### Crystals of space group Pmmm compared by mean nearest-neighbour distance, formation energy and density

The table lists the mean nearest-neighbour distance, formation energy and density of 11 crystals of space group Pmmm, calculated with PET-MAD-S 1.6 in UPET 0.3.1. No calculation enters the mean atomic mass, which follows from the formula.

\begin{tabular}{lrrrr}
\hline
crystal & mean atomic mass (u) & mean nearest-neighbour distance (Å) & formation energy (eV/atom) & density (g/cm³) \\
\hline
CsPbIBrCl & 116.5 & 3.18 & -1.563 & 4.505 \\
YSc5N6 & 33.1 & 2.25 & -2.150 & 4.644 \\
YAl3N4 & 28.2 & 2.07 & -1.331 & 4.670 \\
CsPbI2Br & 134.8 & 3.31 & -1.396 & 4.905 \\
Sn4SeS3 & 81.2 & 2.92 & -0.418 & 5.307 \\
Y3ScIn2N6 & 52.1 & 2.36 & -1.320 & 6.399 \\
Ti2NbN3 & 38.4 & 2.13 & -1.707 & 6.411 \\
YGa3N4 & 44.3 & 2.14 & -0.535 & 6.794 \\
YIn3N4 & 61.2 & 2.33 & -0.458 & 7.755 \\
Hg4SeS3 & 122.2 & 2.76 & -0.086 & 9.265 \\
AlAuPt10P2 & 159.8 & 2.51 & -0.444 & 17.312 \\
\hline
\end{tabular}

Hg4SeS3 has the highest formation energy in the table (-0.086 eV/atom), and YSc5N6 has the lowest (-2.150 eV/atom). As a rule, a higher density goes with a higher formation energy in this table. Ti2NbN3 runs against this: its density is higher than that of YAl3N4 (6.411 g/cm³ against 4.670 g/cm³), but its formation energy is lower (-1.707 eV/atom against -1.331 eV/atom). Series with one element replaced down its group: YAl3N4 -1.331 eV/atom, YGa3N4 -0.535 eV/atom, YIn3N4 -0.458 eV/atom. Each step raises the formation energy.